We calculated the minimum direct gaps for 9 crystals that contain selenium with LDA in FLEUR, and the results are listed below. A different method, PBEsol, was used earlier to relax the crystal structures. One column is different from the rest: the mean atomic mass follows from the formula and is not a calculated result.

```
crystal,mean atomic mass (u),minimum direct gap (eV)
KLiSe (P4/nmm),41.67,2.46
Na4Mg2SeS3 (Fmm2),31.57,2.42
MgSe (zinc blende),51.64,2.41
La2Se2O (Pnma),90.35,1.59
Zn2SeS (P-4m2),60.45,1.44
MgZn3Se2S2 (P3m1),55.31,1.36
MgZnCd2Se4 (P3m1),78.80,0.80
Mg5ZnSe6 (Cmmm),55.06,0.70
Pb5Te3Se2 (C2/m),157.67,0.36
```

Of all the crystals in the table, KLiSe has the largest minimum direct gap, 2.46 eV, and Pb5Te3Se2 has the smallest, 0.36 eV. There is a tendency here: a larger minimum direct gap usually goes along with a lower mean atomic mass. The trend is not followed by La2Se2O and Mg5ZnSe6. The minimum direct gap of La2Se2O is larger (1.59 eV, against 0.70 eV for Mg5ZnSe6), while the mean atomic mass of La2Se2O, at 90.35 u, is higher than the 55.06 u of Mg5ZnSe6. On average, the minimum direct gap is 1.07 eV for the 4 crystals that contain zinc and 1.85 eV for the remaining ones.